We calculated ionisation energy and band gap for 17 films that contain oxygen. All values come from PBE calculations carried out in CP2K. The geometries of the crystals come from an earlier relaxation with PBEsol.

| crystal | crystal structure | film | ionisation energy (eV) | band gap (eV) |
|---|---|---|---|---|
| Mg4ZnO5(110) | I4/m | 18.9 Å | 4.7 | 2.5 |
| Mg3ZnO4(11-20) | R-3m | 6.0 Å | 4.9 | 1.5 |
| RuWO4(100) | P-42_1m | 4.8 Å | 5.1 | 0.2 |
| ZnCdO2(11-20) | R3m | 10.1 Å | 5.7 | 0.7 |
| CdSnO3(001) | Pnma | 5.5 Å | 6.3 | 0.9 |
| ZrGeO4(100) | I-4m2 | 5.7 Å | 6.3 | 2.6 |
| TaCrO4(110) | I4_1md | 7.0 Å | 6.4 | 1.0 |
| AlGaIn2O6(11-20) | R-3 | 5.3 Å | 6.4 | 1.6 |
| Ta2O5(110) | Cmmm | 11.0 Å | 6.6 | 2.4 |
| YTaO4(100) | P2_1 | 15.3 Å | 6.8 | 2.9 |
| Al2O3(11-20) | R-3 | 4.8 Å | 7.0 | 3.5 |
| Sc2Si2O7(110) | C2/m | 15.2 Å | 7.3 | 4.1 |
| ZrO2(100) | Pca2_1 | 10.5 Å | 7.4 | 3.6 |
| TiO2(100) | P2_1/c | 14.1 Å | 7.6 | 2.3 |
| ScTaO4(110) | I4_1md | 9.5 Å | 7.7 | 3.7 |
| LuTaO4(010) | P2/c | 5.4 Å | 7.8 | 4.7 |
| SiO2(001) | P4_32_12 | 5.3 Å | 7.9 | 3.3 |

In band gap, the table spans from RuWO4(100), at 0.2 eV, up to LuTaO4(010), at 4.7 eV. Crystals with a larger band gap tend to have a higher ionisation energy as well, though not in every case. A departure from this pattern is seen for Mg4ZnO5(110) and TaCrO4(110). Their band gaps are 2.5 eV and 1.0 eV, so Mg4ZnO5(110) has the larger band gap, but the ionisation energies are 4.7 eV and 6.4 eV, so the ionisation energy of Mg4ZnO5(110) is lower.